Listed here are formation energy and volume per atom for 6 crystals that contain nitrogen. The values were obtained from calculations with r2SCAN+SOC in the unnamed code.

| crystal | formation energy (eV/atom) | volume per atom (Å³) |
|---|---|---|
| Sc2ZrN3 (P-3m1) | -2.1494 | 11.59 |
| Sc2HfN3 (P-3m1) | -2.1613 | 11.43 |
| ZrMo3CN3 (P3m1) | -0.6396 | 10.64 |
| Sc2TiN3 (P-3m1) | -2.1190 | 10.63 |
| NbMo3CN3 (P3m1) | -0.6247 | 10.30 |
| TiMo3CN3 (P3m1) | -0.7211 | 10.00 |

At the top of the range in volume per atom stands Sc2ZrN3 with 11.59 Å³. At the bottom stands TiMo3CN3 with 10.00 Å³. In general, the volume per atom is smaller where the formation energy is higher. An exception is seen for Sc2ZrN3 and Sc2HfN3: Sc2ZrN3 has the higher formation energy of the two (-2.1494 eV/atom against -2.1613 eV/atom), yet its volume per atom is larger (11.59 Å³ against 11.43 Å³). No monotonic trend in volume per atom is found down the group in the series Sc2TiN3 10.63 Å³, Sc2ZrN3 11.59 Å³, Sc2HfN3 11.43 Å³, in which only one element is varied.